Surface energy, work function and density of states near the Fermi level of films with (100) faces

For 15 films with (100) faces, the surface energy, work function and density of states near the Fermi level given below were calculated with PBEsol using VASP.

<table>
<tr><th>crystal</th><th>crystal structure</th><th>film</th><th>surface energy (J/m²)</th><th>work function (eV)</th><th>DOS within 0.2 eV of the Fermi level (states/eV per atom)</th></tr>
<tr><td>ZrHfN2(100)</td><td>Pmmn</td><td>4.7 Å</td><td>2.81</td><td>3.719</td><td>0.614</td></tr>
<tr><td>FeCoNi(100)</td><td>I4mm</td><td>3.7 Å</td><td>2.74</td><td>4.430</td><td>1.215</td></tr>
<tr><td>CoRuSi2(100)</td><td>P2_1</td><td>9.1 Å</td><td>2.69</td><td>4.484</td><td>0.481</td></tr>
<tr><td>TiTaRu2(100)</td><td>Pmma</td><td>6.6 Å</td><td>2.54</td><td>4.681</td><td>0.787</td></tr>
<tr><td>TiO(100)</td><td>C2/m</td><td>14.1 Å</td><td>2.49</td><td>2.715</td><td>0.480</td></tr>
<tr><td>LaCo2B2(100)</td><td>I4/mmm</td><td>7.1 Å</td><td>2.43</td><td>3.898</td><td>0.729</td></tr>
<tr><td>HfTiN(100)</td><td>Cmmm</td><td>7.0 Å</td><td>2.29</td><td>3.624</td><td>0.708</td></tr>
<tr><td>TiAg(100)</td><td>P4/nmm</td><td>8.6 Å</td><td>1.84</td><td>3.717</td><td>0.856</td></tr>
<tr><td>PdSi(100)</td><td>Pnma</td><td>8.3 Å</td><td>1.81</td><td>4.941</td><td>0.388</td></tr>
<tr><td>CoNiIrSi6(100)</td><td>Imm2</td><td>3.8 Å</td><td>1.69</td><td>4.814</td><td>0.524</td></tr>
<tr><td>Al4CuAu(100)</td><td>I422</td><td>6.2 Å</td><td>1.26</td><td>4.478</td><td>0.471</td></tr>
<tr><td>RhTe2(100)</td><td>Pnnm</td><td>10.8 Å</td><td>1.02</td><td>4.648</td><td>0.797</td></tr>
<tr><td>LiSc(100)</td><td>P4/nmm</td><td>9.6 Å</td><td>0.96</td><td>3.148</td><td>1.356</td></tr>
<tr><td>Mg2Hg(100)</td><td>Pnma</td><td>6.1 Å</td><td>0.72</td><td>3.583</td><td>0.400</td></tr>
<tr><td>NaMnSb(100)</td><td>P4/nmm</td><td>4.3 Å</td><td>0.60</td><td>3.289</td><td>0.637</td></tr>
</table>

Among these crystals the surface energy is highest for ZrHfN2(100) (2.81 J/m²) and lowest for NaMnSb(100) (0.60 J/m²). The table shows no clear relation between surface energy and work function.

Crystals that contain cobalt, 4 in number, average a surface energy of 2.39 J/m², the others 1.67 J/m². The surface energy of TiAg(100) (1.84 J/m²) is close to that of PdSi(100) (1.81 J/m²), while the work function is 3.717 eV and 4.941 eV respectively.